Calculated values of band gap, formation energy, mean nearest-neighbour distance and density follow for 8 crystals of space group P2_1. Method: PBE. Program: GPAW 26.7.0.

```
crystal,band gap (eV),formation energy (eV/atom),mean nearest-neighbour distance (Å),density (g/cm³)
PdRuGe2,0.00,-0.316,2.5074,9.7
MnMoGe2,0.00,-0.105,2.4903,8.3
KAgGeS3,1.65,-0.584,2.4284,3.3
NaAgGeS3,1.28,-0.538,2.3659,3.4
CoNiSiGe,0.00,-0.318,2.3574,7.6
AgBiP2Se6,1.73,-0.166,2.3159,4.8
LiAgGeS3,1.46,-0.575,2.3104,3.6
ZrHfTi2N2,0.00,-1.224,2.1486,7.7
```

In most cases, a higher density goes with a smaller band gap. An exception: AgBiP2Se6 has a higher density than NaAgGeS3 (4.8 g/cm³, 3.4 g/cm³), but a larger band gap (1.73 eV, 1.28 eV). For crystals that contain silver (4 of them), the average band gap is 1.53 eV. For the others it is 0.00 eV.